Calculated electron affinity and band gap of sheets that contain tellurium

Set out below are the electron affinity and band gap of 10 sheets that contain tellurium. Every value was calculated with VASP, using HSE06. Before these calculations, the structures were relaxed using rev-vdW-DF2.

```
crystal                    form  electron affinity (eV)  band gap (eV)
WMoTe4             single layer                   3.514           1.58
WTe2                   3 layers                   3.596           1.35
MoTe2                  3 layers                   3.814           1.33
GeBi2Te4               2 layers                   4.175           0.99
SnSb2Te4           single layer                   4.226           0.82
PbSb2Te4           single layer                   4.245           1.17
PbBi2Te4   parallel, Te over Bi                   4.302           1.14
ZnBi2Te4               2 layers                   4.310           0.68
Sb4Te3Se3              2 layers                   4.556           0.57
Sb2Te2Se               2 layers                   4.576           0.49
```

The band gap is largest for WMoTe4, with 1.58 eV, and smallest for Sb2Te2Se, with 0.49 eV. Taken as a whole, the table shows the electron affinity decreasing as the band gap increases, albeit not in every case. The tendency does not hold for PbSb2Te4 and GeBi2Te4. Although the band gap of PbSb2Te4 is larger (1.17 eV as against 0.99 eV), its electron affinity of 4.245 eV is larger than the 4.175 eV of GeBi2Te4. The tendency is also broken by PbBi2Te4 and SnSb2Te4. Of the two, PbBi2Te4 has the larger band gap, 1.14 eV as against 0.82 eV, while its electron affinity (4.302 eV) is nonetheless larger than that of SnSb2Te4 (4.226 eV). A mean band gap of 0.76 eV is found for the 4 crystals that contain antimony, and one of 1.18 eV for the remaining crystals.